# Mean nearest-neighbour distance and density across crystals that contain gallium

This table holds calculated values of the mean nearest-neighbour distance and density for 8 crystals that contain gallium. The calculations were done in VASP at the PBEsol level. The mean atomic mass is not a calculated result. It follows directly from the chemical formula.

| crystal | structure | mean nearest-neighbour distance (Å) | mean atomic mass (u) | density (g/cm³) |
|---|---|---|---|---|
| Ga8SbP5N2 | R3m | 2.217 | 53.9 | 4.8 |
| GaIn2Cu3Se6 | P-4m2 | 2.432 | 80.3 | 5.7 |
| Ga2In2As3P | R3m | 2.476 | 78.1 | 5.2 |
| LiGaTe2 | R3m | 2.587 | 83.0 | 4.8 |
| GaIn4SbAs4 | I-4m2 | 2.616 | 95.0 | 5.6 |
| GaIn3Sb3As | Amm2 | 2.689 | 106.8 | 5.6 |
| Y2Ga8Co | P4/mmm | 2.717 | 72.2 | 6.9 |
| Zr3Hf2Ga | P-6m2 | 3.032 | 116.7 | 9.1 |

The largest mean nearest-neighbour distance in the table belongs to Zr3Hf2Ga (3.032 Å). The smallest mean nearest-neighbour distance belongs to Ga8SbP5N2 (2.217 Å). Crystals with a higher density mostly have a larger mean nearest-neighbour distance as well, although this is a tendency rather than a strict rule. Compare GaIn2Cu3Se6 with LiGaTe2. Although the density of GaIn2Cu3Se6 (5.7 g/cm³) is higher than that of LiGaTe2 (4.8 g/cm³), the mean nearest-neighbour distance of GaIn2Cu3Se6 (2.432 Å) is smaller than that of LiGaTe2 (2.587 Å).